Listed below are 7 films with (010) faces with their band gap, ionisation energy and electron affinity, as obtained from PBEsol calculations in VASP.

```
crystal,crystal structure,film,band gap (eV),ionisation energy (eV),electron affinity (eV)
HfTiSe4(010),Pc,19.4 Å,0.246,5.685,5.439
GaIn3N4(010),Cm,8.6 Å,0.560,5.447,4.887
Au2S3(010),Fdd2,7.1 Å,0.413,5.267,4.854
Si3Ge(010),Imm2,"19.2 Å, H-capped",0.416,4.330,3.913
Si2Sn(010),Imm2,"12.3 Å, H-capped",0.517,4.426,3.909
ZrTiO4(010),P2_1/m,7.2 Å,3.222,7.066,3.844
K2BiSbTe4(010),C2/m,8.9 Å,1.183,4.389,3.206
```

Of all entries, ZrTiO4(010) has the largest band gap, at 3.222 eV, and HfTiSe4(010) the smallest, at 0.246 eV. A tendency is seen for the electron affinity to be smaller where the band gap is larger. An exception to this tendency is GaIn3N4(010): its band gap is larger than that of Si3Ge(010) (0.560 eV against 0.416 eV), yet its electron affinity is larger (4.887 eV against 3.913 eV).